**Crystals that contain mercury and their calculated band gaps**

For 11 crystals that contain mercury, the band gaps listed here were obtained from calculations with LDA, carried out in GPAW 26.7.0. Structural relaxation preceded these calculations and was carried out with r2SCAN+D3(BJ). The values of mean atomic mass are taken from the formula of each crystal and were not calculated.

| crystal | structure | mean atomic mass (u) | band gap (eV) |
|---|---|---|---|
| HgBr | I4/mmm | 140 | 1.76 |
| HgS | Pnma | 116 | 1.23 |
| HgF | I4/mmm | 110 | 1.16 |
| HgSe | Pnma | 140 | 0.74 |
| HgTe | P3_221 | 164 | 0.48 |
| ZnHgSe2 | P-3m1 | 106 | 0.22 |
| HgSnSe2 | R3m | 119 | 0.17 |
| HgSnTeSe | P-6m2 | 131 | 0.00 |
| ZnHgSe2 | P-4m2 | 106 | 0.00 |
| HgI | wurtzite | 164 | 0.00 |
| HgF | wurtzite | 110 | 0.00 |

Taking separately the 5 crystals that contain selenium, one obtains a mean band gap of 0.23 eV. The remaining crystals give 0.77 eV. Comparison of the band gap with the mean atomic mass reveals no consistent tendency in either direction.